Crystals of space group I4_1/amd: effective electron mass and effective hole mass

We calculated the effective electron mass and effective hole mass of 13 crystals of space group I4_1/amd with PBE in CP2K, and the results are listed below. We did not calculate the mean atomic mass. It is simply worked out from the chemical formula.

```
crystal	mean atomic mass (u)	electron mass (mₑ)	hole mass (mₑ)
CsReSe4	106	0.768	0.76
HfTiS4	59	0.759	0.95
LuVS4	59	0.543	1.15
YInN2	58	0.166	0.63
ZnHgF4	57	0.320	3.02
YTaO4	56	0.586	5.11
SnO2	50	0.168	5.07
SrCu2O2	49	1.320	0.72
LuVO4	48	1.142	5.30
YGaN2	47	0.419	0.52
CaCu2O2	40	0.244	0.57
YAlN2	36	0.335	0.42
TiO2	27	0.588	1.47
```

Looking down the effective electron mass column, the largest value belongs to SrCu2O2 (1.320 mₑ) and the smallest to YInN2 (0.166 mₑ). The effective hole mass does not follow the effective electron mass in any obvious way across this set of crystals. YAlN2 0.335 mₑ, YGaN2 0.419 mₑ, YInN2 0.166 mₑ: along this series, where one element moves down its group, the effective electron mass neither rises nor falls all the way. If we split the table, the 3 crystals that contain nitrogen come to a mean effective electron mass of 0.307 mₑ, against 0.644 mₑ for all others.